### Distance to the site's neighbours and change in volume per atom in point defects in crystals that contain titanium

Using GFN1-xTB as implemented in tblite, the distance to the site's neighbours and change in volume per atom were computed for 14 point defects in crystals that contain titanium. The table summarizes these values.

| crystal | crystal structure | defect | mean distance to neighbours (Å) | change in volume (%) |
|---|---|---|---|---|
| Ti2N | I4_1/amd | Cl-doped, cell of 30 atoms | 2.34 | 3.7 |
| Ti7C3N4 | R3m | 8.33% S | 2.36 | 3.1 |
| TiC | rock salt | Ge-doped, cell of 54 atoms | 2.43 | 2.6 |
| TiO2 | rutile | 12.5% In, +1.2% biaxial strain in the (001) plane | 2.15 | 2.5 |
| HfTi4N5 | R-3m | 20% C | 2.11 | 1.8 |
| Ti4C3N | Pm-3m | Bi-doped, cell of 32 atoms | 2.23 | 1.7 |
| TiS2 | Fd-3m | 3.12% Se | 2.51 | 0.6 |
| Ti2C | R-3m | B-doped, cell of 36 atoms | 2.18 | 0.6 |
| Ti2CN | Imm2 | 12.5% O | 2.22 | 0.3 |
| Ti4WC5 | R-3m | 8.33% Ag | 2.19 | -0.2 |
| Ti2O | CdI2 type | 5.56% N | 2.12 | -0.2 |
| Ti | hcp | 4.17% Mg | 2.93 | -1.6 |
| TiMoSe4 | P-6m2 | 6.25% As | 2.64 | -3.1 |
| TiN | rock salt | Nb-doped, cell of 32 atoms | 2.16 | -4.5 |

The change in volume per atom ranges from -4.5 % for Nb-doped TiN to 3.7 % for Cl-doped Ti2N. In this table, the change in volume per atom and the distance to the site's neighbours show no clear relation to each other.